Values of elastic constant C44 and mean nearest-neighbour distance obtained for crystals that contain tantalum

This section records the elastic constant C44 and mean nearest-neighbour distance calculated for 12 crystals that contain tantalum. All values came from PBEsol calculations carried out in the unnamed code.

| crystal | structure | C44 (GPa) | mean nearest-neighbour distance (Å) |
|---|---|---|---|
| Ta2Al3Ni | P6_3/mmc | 123 | 2.5643 |
| TaNbMo | P3m1 | 79 | 2.7539 |
| TaAlWMo | F-43m | 103 | 2.7368 |
| Ta8Pt | I4/mmm | 86 | 2.8138 |
| TiTaRe2 | P4mm | 122 | 2.6989 |
| TiTaAl5Mo | P4/mmm | 92 | 2.7529 |
| TaAg4 | I4/m | 57 | 2.8176 |
| Ti3Ta3Al2C4 | P-3m1 | 156 | 2.2450 |
| ZrTaGe2 | P4/mmm | 29 | 2.6398 |
| TaNbTe8 | P422 | 11 | 2.8651 |
| Ta6V7 | R-3m | 57 | 2.6087 |
| Zr2TaSi2 | P4/mbm | 135 | 2.5762 |

A lower elastic constant C44 was usually found in the crystals whose mean nearest-neighbour distance was larger. Compared with ZrTaGe2, Ta8Pt had a larger mean nearest-neighbour distance, 2.8138 Å against 2.6398 Å, and yet a higher elastic constant C44, 86 GPa against 29 GPa, contrary to the tendency. The highest elastic constant C44 in the table was that of Ti3Ta3Al2C4 (156 GPa), and the lowest was that of TaNbTe8 (11 GPa). A mean elastic constant C44 of 123 GPa was found for the 3 crystals that contain titanium, against 76 GPa for the rest.